### Calculated surface energy and mean nearest-neighbour distance of films that contain titanium

The surface energy and mean nearest-neighbour distance of 8 films that contain titanium were computed with PET-MAD-S 1.6 in UPET. The table collects the results.

| crystal | crystal structure | film | surface energy (J/m²) | mean nearest-neighbour distance (Å) |
|---|---|---|---|---|
| TiO2(110) | C2/m | 10.7 Å | 0.8 | 1.8246 |
| TiWO4(010) | Cmmm | 3.5 Å | 1.3 | 1.9222 |
| HfTiN2(110) | P4/mmm | 6.5 Å | 1.4 | 2.1352 |
| TiAl2Cu(110) | P4/mmm | 6.0 Å | 1.6 | 2.5939 |
| TiSi(100) | Cmmm | 14.5 Å | 1.7 | 2.6043 |
| TiTaSiGe(010) | Cm | 3.6 Å | 1.8 | 2.5255 |
| HfTi2(100) | C2/m | 9.7 Å | 1.9 | 2.7910 |
| ZrTi(100) | Pmmn | 6.1 Å | 1.9 | 2.8948 |

In general, a larger mean nearest-neighbour distance goes with a higher surface energy, with some exceptions. The tendency does not hold for TiAl2Cu(110) and TiTaSiGe(010). Although the mean nearest-neighbour distance of TiAl2Cu(110) is larger (2.5939 Å against 2.5255 Å), its surface energy is lower (1.6 J/m² against 1.8 J/m²).